## Crystals that contain oxygen: minimum direct gaps

This table gives calculated minimum direct gaps for 8 crystals that contain oxygen. The method is rSCAN, and the calculations were done in VASP 6.6.1. The crystal structures were relaxed beforehand with PBEsol. The mean atomic mass is not a calculated result. It follows from the chemical formula.

```
crystal,structure,mean atomic mass (u),minimum direct gap (eV)
GaBTeO2,Cc,48,1.4
CsRbCu2O4,Amm2,51,1.6
Na2TiMoO6,R3,29,2.4
Ba2ZrTiO6,Fm-3m,51,2.8
HfGa4O8,C2/m,45,3.5
LaYSc2O6,I-42m,41,3.8
Si2GeO6,C222,25,5.3
Na2SO4,Fddd,20,5.8
```

There is a broad trend in the table. A larger minimum direct gap tends to go with a lower mean atomic mass, though not in every case. Not every crystal fits. HfGa4O8 has the larger minimum direct gap (3.5 eV, against 2.4 eV for Na2TiMoO6) but the higher mean atomic mass (45 u, against 29 u). At one end of the minimum direct gap column stands Na2SO4 with 5.8 eV. At the other end stands GaBTeO2 with 1.4 eV.